So far, 7 crystals of four elements have been calculated with PBEsol in Quantum ESPRESSO 7.5, and their minimum direct gap, effective electron mass, formation energy and effective hole mass are listed in the table.

| crystal | structure | minimum direct gap (eV) | electron mass (mₑ) | formation energy (eV/atom) | hole mass (mₑ) |
|---|---|---|---|---|---|
| Mg3Zn3W2N8 | Pm | 3.16 | 0.99 | -0.647 | 1.362 |
| LaYAl2Se6 | R32 | 0.65 | 0.78 | -1.251 | 0.288 |
| LiLaTa2O7 | I-4m2 | 2.41 | 0.51 | -2.998 | 1.477 |
| Na2CaSiO4 | I-42m | 4.46 | 0.45 | -2.469 | 3.643 |
| ScAl2In3N6 | C2/m | 2.24 | 0.20 | -0.625 | 0.515 |
| Mg2ZnCdTe4 | Pm | 1.23 | 0.11 | -0.585 | 0.242 |
| AlInCu2Te4 | I-4 | 0.54 | 0.06 | -0.238 | 0.141 |

Crystals with a larger effective hole mass mostly have a lower formation energy, though not in every case. The trend does not hold for Mg3Zn3W2N8 and LaYAl2Se6. Although Mg3Zn3W2N8 has the larger effective hole mass (1.362 mₑ against 0.288 mₑ), its formation energy is higher: -0.647 eV/atom against -1.251 eV/atom. On average, the formation energy comes to -0.705 eV/atom for the 3 crystals that contain aluminium, against -1.675 eV/atom for the rest.